Here we collect calculated change in volume per atom, maximum gap near the Fermi level and distance to the site's neighbours for 15 point defects in crystals that contain sulfur. The calculations used PBE and were run in VASP 6.6.1.

| crystal | crystal structure | defect | change in volume (%) | max. gap near the Fermi level (eV) | mean distance to neighbours (Å) |
|---|---|---|---|---|---|
| Cu2SnS3 | Cc | 25% Hg | 9.21 | 0.3 | 2.616 |
| HfTiSn2S8 | C2/m | Sb-doped, cell of 24 atoms | 8.19 | 0.4 | 2.530 |
| Li2S | antifluorite | Cd-doped, cell of 48 atoms | 3.06 | 2.7 | 2.729 |
| Mg4Se3S | Pm-3m | Sb-doped, cell of 32 atoms | 2.84 | 1.1 | 2.906 |
| Cu3AuSO | R3m | Se-doped, cell of 24 atoms | 2.12 | 1.1 | 2.294 |
| Mg2Zn3CdS6 | P3m1 | Bi-doped, cell of 36 atoms | 2.11 | 1.2 | 2.800 |
| Zn2Cd2SeS3 | Pm | 25% In | 1.84 | 0.7 | 2.644 |
| RuGeS | Pmn2_1 | Sn-doped, cell of 24 atoms | 1.80 | 0.6 | 2.608 |
| ZnCdSeS | P3m1 | Br-doped, cell of 32 atoms | 1.66 | 0.8 | 2.814 |
| CdHgTeS | Pmm2 | Sb-doped, cell of 32 atoms | 1.16 | 0.3 | 2.836 |
| MgZn2CdS4 | R3m | 25% P | 0.77 | 0.7 | 2.478 |
| AlAgS2 | I-42d | Ga-doped, cell of 32 atoms | 0.27 | 1.7 | 2.311 |
| Pb2SeS | R-3m | As-doped, cell of 28 atoms | -1.19 | 0.4 | 2.992 |
| Zn4CdS5 | R3m | 20% N | -4.88 | 0.4 | 2.345 |
| LiYS2 | R-3m | 25% Ti | -5.09 | 1.2 | 2.564 |

- Looking at the change in volume per atom column, the largest value is 9.21 % for Cu2SnS3 with 25% Hg and the smallest is -5.09 % for LiYS2 with 25% Ti.
- We see no clear trend connecting the change in volume per atom to the distance to the site's neighbours here.
- Although the distance to the site's neighbours of Cu2SnS3 with 25% Hg (2.616 Å) is close to that of Sn-doped RuGeS (2.608 Å), their changes in volume per atom differ clearly, at 9.21 % and 1.80 %.